## Table of shear modulus and bulk modulus for crystals of space group Im-3m

We calculated the shear modulus and bulk modulus of 11 crystals of space group Im-3m. The method was PET-MAD-S 1.6, and the program was UPET 0.3.1.

```
crystal,shear modulus (GPa),bulk modulus (GPa)
Cs3RbAu4,7.8,12
Cs3RbI4,8.0,12
CsRb3Au4,8.2,14
Cs3RbBr4,9.7,14
Cs3RbF4,10.5,31
Cs3RbCl4,12.5,17
Y3BiCl12,14.2,38
Li3Mg5,16.4,30
Ga3Ir4Si,23.2,204
Lu3ScAg4,33.7,72
Y3ScCu4,35.2,73
```

Crystals with a higher shear modulus mostly have a higher bulk modulus as well. There are exceptions. Among the departures from this tendency is Cs3RbCl4. Its shear modulus of 12.5 GPa exceeds the 10.5 GPa of Cs3RbF4, whereas its bulk modulus (17 GPa) is lower than the 31 GPa found for Cs3RbF4.